The table below contains 11 crystals of space group P4/nmm, together with their band gap and minimum optical phonon frequency as calculated in Quantum ESPRESSO with PBE.

| crystal | band gap (eV) | min. optical phonon at Γ (cm⁻¹) |
|---|---|---|
| LaAgSO | 1.34 | 30.6 |
| Ag2BrCl | 0.71 | 23.2 |
| NaMgSb | 1.05 | 73.8 |
| MnGeSn | 0.00 | -33.1 |
| KMgAs | 1.12 | 96.7 |
| ScInN2 | 0.52 | 112.0 |
| TiPdGe | 0.00 | 69.8 |
| CaHCl | 3.91 | 105.8 |
| PdMoGe | 0.00 | 75.6 |
| CoCu | 0.00 | 135.6 |
| CsNaSe | 2.04 | 46.9 |

The 3 crystals that contain germanium have a mean band gap of 0.00 eV, while the others have a mean of 1.34 eV. There is no clear tendency linking the band gap to the minimum optical phonon frequency here.

A remark on the table: any negative phonon frequency represents an imaginary one. The structure in question is therefore not stable as given.